The table below gives the formation energy, elastic constant C33, elastic constant C13 and volume per atom of 11 crystals that contain gallium, which I calculated with SevenNet-0 in SevenNet.

```json
[
  {"crystal": "GaInBi2 (P4/mmm)", "formation energy (eV/atom)": 0.05, "C33 (GPa)": 45.9, "C13 (GPa)": 38.6, "volume per atom (Å³)": 28.416},
  {"crystal": "LiGa2 (P6/mmm)", "formation energy (eV/atom)": -0.28, "C33 (GPa)": 47.9, "C13 (GPa)": 28.0, "volume per atom (Å³)": 16.902},
  {"crystal": "MgGaCd (I-4m2)", "formation energy (eV/atom)": 0.07, "C33 (GPa)": 56.3, "C13 (GPa)": 34.0, "volume per atom (Å³)": 24.019},
  {"crystal": "Zn2GaAgS4 (I-42m)", "formation energy (eV/atom)": -0.65, "C33 (GPa)": 79.0, "C13 (GPa)": 53.0, "volume per atom (Å³)": 21.176},
  {"crystal": "Ga2InP3 (I-4m2)", "formation energy (eV/atom)": -0.34, "C33 (GPa)": 106.2, "C13 (GPa)": 53.2, "volume per atom (Å³)": 22.505},
  {"crystal": "CrGa2Fe (P4/mmm)", "formation energy (eV/atom)": -0.08, "C33 (GPa)": 139.4, "C13 (GPa)": 106.4, "volume per atom (Å³)": 12.790},
  {"crystal": "Ga6BiPO14 (R3m)", "formation energy (eV/atom)": -1.67, "C33 (GPa)": 150.4, "C13 (GPa)": 76.1, "volume per atom (Å³)": 12.105},
  {"crystal": "Ga2SeO2 (I4/mmm)", "formation energy (eV/atom)": -1.11, "C33 (GPa)": 178.9, "C13 (GPa)": 58.9, "volume per atom (Å³)": 13.620},
  {"crystal": "Sc2GaInO6 (P-6m2)", "formation energy (eV/atom)": -2.58, "C33 (GPa)": 217.2, "C13 (GPa)": 113.8, "volume per atom (Å³)": 12.395},
  {"crystal": "Al2GaNi2 (P3m1)", "formation energy (eV/atom)": -0.56, "C33 (GPa)": 231.3, "C13 (GPa)": 96.5, "volume per atom (Å³)": 13.857},
  {"crystal": "Mg2Ti3GaO8 (R-3m)", "formation energy (eV/atom)": -2.69, "C33 (GPa)": 288.3, "C13 (GPa)": 113.2, "volume per atom (Å³)": 11.117}
]
```

I see a general tendency for elastic constant C33 and elastic constant C13 to increase together. Ga2SeO2 and CrGa2Fe go against this: Ga2SeO2 has the higher elastic constant C33 of the two (178.9 GPa against 139.4 GPa), yet its elastic constant C13 is lower (58.9 GPa against 106.4 GPa). The elastic constant C33 is highest for Mg2Ti3GaO8 and lowest for GaInBi2.